**Crystals of space group P4/mmm that contain arsenic and their bulk modulus, mean nearest-neighbour distance and density**

Here we compare 13 crystals of space group P4/mmm that contain arsenic. For each, the table gives the bulk modulus, mean nearest-neighbour distance and density. These were calculated with PBEsol, using VASP.

| crystal | bulk modulus (GPa) | mean nearest-neighbour distance (Å) | density (g/cm³) |
|---|---|---|---|
| LaScAs2 | 76 | 2.90 | 5.627 |
| GeAs | 85 | 2.67 | 6.337 |
| Sc2AsP | 98 | 2.67 | 4.277 |
| Sn2SbAs | 65 | 2.95 | 6.962 |
| Y2BiAs | 69 | 3.00 | 7.064 |
| CsMg4As2P | 30 | 2.78 | 3.320 |
| La2AsP | 74 | 3.02 | 5.772 |
| KMg4As2P | 29 | 2.76 | 2.708 |
| SrCaAsBr | 41 | 3.03 | 4.124 |
| La2SbAs | 63 | 3.14 | 6.333 |
| Zn4InAs3 | 43 | 2.63 | 6.166 |
| In2AsP | 77 | 2.78 | 6.476 |
| Cd2AsH | 70 | 2.36 | 6.960 |

The largest mean nearest-neighbour distance in the table is that of La2SbAs. The smallest is that of Cd2AsH. The mean nearest-neighbour distance does not follow the bulk modulus in any clear way. Neither rises nor falls with the other. For Y2BiAs and Cd2AsH, the bulk modulus nearly matches, at 69 GPa and 70 GPa. The mean nearest-neighbour distance clearly does not, at 3.00 Å and 2.36 Å.